# Crystals of two elements: band gap and maximum zone-centre phonon frequency without LO shift

Below are the band gap and maximum zone-centre phonon frequency without LO shift of 7 crystals of two elements. The values are results of AM05 calculations carried out with ABINIT.

| crystal | structure | band gap (eV) | max. phonon at Γ, no LO shift (cm⁻¹) |
|---|---|---|---|
| BeTe | wurtzite | 2.2 | 528 |
| SrB6 | Pm-3m | 0.0 | 1252 |
| AlNi | CsCl type | 0.0 | 309 |
| BP | zinc blende | 1.1 | 813 |
| CaH2 | fluorite | 0.0 | 922 |
| PbS | rock salt | 0.3 | 62 |
| AlAg | CsCl type | 0.0 | 196 |

The maximum zone-centre phonon frequency without LO shift ranges from 62 cm⁻¹ for PbS to 1252 cm⁻¹ for SrB6. A clear trend of the maximum zone-centre phonon frequency without LO shift with the band gap is not found for these crystals.